# Crystals that contain aluminium: effective electron mass and minimum direct gap

The table below lists the calculated effective electron mass and minimum direct gap of 6 crystals that contain aluminium, obtained with TASK in GPAW. Before these calculations, all structures were relaxed with a different method, HSE06. Mean atomic masses need no calculation of this kind, since they follow from the formula.

| crystal | electron mass (mₑ) | mean atomic mass (u) | minimum direct gap (eV) |
|---|---|---|---|
| AlAuSe2 (I-42d) | 0.15 | 95.47 | 1.3 |
| AlCd2AgSe4 (I-42m) | 0.18 | 84.44 | 2.2 |
| AlCuSe2 (I-42d) | 0.19 | 62.12 | 2.2 |
| AlCd2AgS4 (I-42m) | 0.26 | 60.99 | 2.8 |
| Ba2TaAlO6 (Fm-3m) | 0.93 | 57.86 | 4.7 |
| AlN (rock salt) | 0.33 | 20.49 | 7.7 |

At the top of the range stands Ba2TaAlO6, with an effective electron mass of 0.93 mₑ. At the bottom stands AlAuSe2, with 0.15 mₑ. Effective electron mass and mean atomic mass tend to move in opposite directions here, a larger effective electron mass mostly coming with a lower mean atomic mass.

Compare Ba2TaAlO6 with AlN. With 0.93 mₑ against 0.33 mₑ, Ba2TaAlO6 has the larger effective electron mass, and still its mean atomic mass is higher: 57.86 u against 20.49 u. The 3 crystals that contain selenium have a mean effective electron mass of 0.17 mₑ. The others average 0.51 mₑ.